Reading a table of band gap, lattice parameter a and formation energy for crystals of space group I4_1md that contain silicon

Each row of the table is one of 9 crystals of space group I4_1md that contain silicon, and the columns give the band gap, lattice parameter a and formation energy. These values were obtained by calculation with PBE in VASP 6.6.1.

| crystal | band gap (eV) | a (Å) | formation energy (eV/atom) |
|---|---|---|---|
| LaNiSi | 0.000 | 4.19 | -0.73 |
| LaFeSi | 0.000 | 4.21 | -0.38 |
| TiSiN | 0.000 | 4.24 | -0.49 |
| LaPtSi | 0.000 | 4.28 | -1.16 |
| LaAuSi | 0.000 | 4.31 | -0.85 |
| TiSiO4 | 1.565 | 6.25 | -2.75 |
| HfSiO4 | 3.239 | 6.45 | -2.92 |
| SnSiO4 | 2.115 | 6.47 | -2.02 |
| SiPbO4 | 0.396 | 6.69 | -1.52 |

For formation energy, the table runs from -2.92 eV/atom for HfSiO4 up to -0.38 eV/atom for LaFeSi. In this table, formation energy and band gap tend to pull against each other, with a higher formation energy in most cases pairing with a smaller band gap. The trend breaks for SnSiO4 and TiSiO4: SnSiO4 has a higher formation energy (-2.02 eV/atom, against -2.75 eV/atom for TiSiO4), but the band gap of SnSiO4 is larger, at 2.115 eV against 1.565 eV.